**Formation energies, crystals of space group Amm2**

10 crystals of space group Amm2 with their formation energies, calculated with PBEsol in Quantum ESPRESSO. The mean atomic mass is not a calculated result. It follows from the formula.

```
crystal         formation energy (eV/atom)  mean atomic mass (u)
CdSn2Pb3Te3Se3                      −0.377                132.60
Fe3Ni2Re3                            0.024                105.44
BeSiCO                              −0.994                 16.28
Li4P3C2N                            −0.119                 15.87
NbCo4Ir2W                           −0.254                112.11
ScHf5FeSb2                          −0.479                137.42
Fe3Pt2Re3                           −0.081                139.54
Zr5Hf5Pt6                           −0.852                157.44
Sc3Cu2AuSi3                         −0.769                 60.35
LiTiWO5                             −2.492                 39.83
```

The highest formation energy belongs to Fe3Ni2Re3 at 0.024 eV/atom, the lowest formation energy to LiTiWO5 at −2.492 eV/atom. No clear link between mean atomic mass and formation energy appears here. 3 crystals contain iron. Their mean formation energy is −0.179 eV/atom, that of the others −0.837 eV/atom.